**Maximum gap near the Fermi level, distance to the site's neighbours and maximum atomic spin moment of point defects in crystals that contain nitrogen**

The table lists the maximum gap near the Fermi level, distance to the site's neighbours and maximum atomic spin moment of 6 point defects in crystals that contain nitrogen, calculated with PBEsol in VASP.

| crystal | crystal structure | defect | max. gap near the Fermi level (eV) | mean distance to neighbours (Å) | max. spin moment of an atom (μB) |
|---|---|---|---|---|---|
| AlN | wurtzite | Fe-doped, −0.5% biaxial strain in the (0001) plane, cell of 36 atoms | 1.253 | 1.946 | 3.7 |
| Hf5GeN8 | Pm | 12.5% C | 0.857 | 2.097 | 0.4 |
| Ge3Sn3N8 | Pm | 6.25% C | 0.307 | 2.027 | 0.4 |
| BN | – | 6.25% Si, sheet | 1.531 | 1.710 | 0.2 |
| Zn6WTeN8 | Pm | 6.25% C | 0.834 | 2.025 | 0.2 |
| SrSi6N8 | Imm2 | O-doped, cell of 30 atoms | 2.326 | 1.845 | 0.1 |

Values of distance to the site's neighbours range from 1.710 Å for BN with 6.25% Si to 2.097 Å for Hf5GeN8 with 12.5% C. On the whole, the distance to the site's neighbours falls as the maximum gap near the Fermi level rises. Compare Hf5GeN8 with 12.5% C with Ge3Sn3N8 with 6.25% C: the maximum gap near the Fermi level is 0.857 eV against 0.307 eV, so larger for Hf5GeN8 with 12.5% C, while the distance to the site's neighbours of Hf5GeN8 with 12.5% C is larger, 2.097 Å against 2.027 Å.